**How point defects in crystals that contain copper compare in change in volume per atom and distance to the site's neighbours**

Here are 7 point defects in crystals that contain copper, each with its change in volume per atom and distance to the site's neighbours. The numbers come from calculations with PET-OMAD-S, run in UPET.

| crystal | crystal structure | defect | change in volume (%) | mean distance to neighbours (Å) |
|---|---|---|---|---|
| CuAu3Sn4 | P2/m | 16.7% Ga | 0.478 | 2.80 |
| GaCuTe2 | I-42d | 10% Ge | 0.503 | 2.71 |
| ZnCuS2 | P-4m2 | 25% In | 3.772 | 2.45 |
| CuInS2 | P-4m2 | Cd-doped, cell of 32 atoms | -0.168 | 2.51 |
| AlGaCu2Se4 | I-4 | Sb-doped, cell of 32 atoms | 1.442 | 2.52 |
| Cu2ZnSnS4 | I-4 | 6.25% I | 2.947 | 2.79 |
| Cu2S | Cmcm | P-doped, cell of 24 atoms | -0.170 | 2.22 |

Of all the crystals here, CuAu3Sn4 with 16.7% Ga has the largest distance to the site's neighbours, at 2.80 Å. P-doped Cu2S has the smallest, at 2.22 Å. In this table, the change in volume per atom and the distance to the site's neighbours show no clear relation. Split the table in two. The 4 crystals that contain sulfur average 2.49 Å in distance to the site's neighbours, and the remaining ones average 2.68 Å.